Crystals of space group P4/mmm that contain phosphorus with their calculated shear modulus, density and Debye temperature

Below are 9 crystals of space group P4/mmm that contain phosphorus with their shear modulus, density and Debye temperature. The values come from PET-OMAD-S calculations run in UPET. No calculation lies behind the mean atomic mass. It follows directly from the formula.

| crystal | mean atomic mass (u) | shear modulus (GPa) | density (g/cm³) | elastic Debye temperature (K) |
|---|---|---|---|---|
| InPt5P | 160.2 | 61 | 17.15 | 254.58 |
| La2PTe | 109.1 | 19 | 6.07 | 191.47 |
| La2PSe | 96.9 | 22 | 5.93 | 216.44 |
| TaNbP2 | 84.0 | 56 | 8.80 | 337.06 |
| Y2SbP | 82.6 | 44 | 5.38 | 319.80 |
| Y2AsP | 70.9 | 50 | 5.14 | 360.79 |
| Sc2SbP | 60.7 | 46 | 4.70 | 371.87 |
| Ca6SbPCl6 | 43.3 | 25 | 2.64 | 338.68 |
| Na2Mg3P2S | 26.6 | 30 | 2.35 | 441.63 |

Na2Mg3P2S has the highest Debye temperature in the table, 441.63 K. The lowest Debye temperature belongs to La2PTe, at 191.47 K. Crystals with a higher Debye temperature tend to have a lower mean atomic mass. InPt5P and La2PTe go against this. Although InPt5P has the higher Debye temperature of the two (254.58 K and 191.47 K), its mean atomic mass of 160.2 u is higher than the 109.1 u of La2PTe.